The table below collects the effective electron mass, band gap and effective hole mass of 8 crystals that contain lead, all of them calculated with PBEsol in the unnamed plane-wave code.

\begin{tabular}{lrrrr}
\hline
crystal & structure & electron mass (mₑ) & band gap (eV) & hole mass (mₑ) \\
\hline
Hf2Pb3O7 & I4/mmm & 0.391 & 2.0 & 0.52 \\
TiSnPb2O6 & Fm-3m & 0.280 & 2.6 & 0.53 \\
CdPbTe2 & P-4m2 & 0.238 & 0.5 & 0.51 \\
Pb2TeS & R-3m & 0.123 & 0.4 & 0.10 \\
Pb6TeSe5 & P-6m2 & 0.207 & 0.8 & 0.28 \\
Cs3SrPb2Cl9 & P-3m1 & 0.466 & 3.2 & 0.54 \\
In2Pb3O5F2 & I4/mmm & 0.482 & 1.9 & 0.76 \\
SrHfTiPbO6 & Pmmm & 0.707 & 2.3 & 0.48 \\
\hline
\end{tabular}

Comparing the effective electron mass with the band gap, one finds that the two mostly rise together, a larger effective electron mass going with a larger band gap in most of the table. The tendency does not hold everywhere. Compared with TiSnPb2O6, In2Pb3O5F2 has the larger effective electron mass (0.482 mₑ against 0.280 mₑ) but a band gap that is smaller, 1.9 eV against 2.6 eV. Grouping the crystals shows a mean band gap of 0.6 eV for the 3 that contain tellurium, set against 2.4 eV for all the others.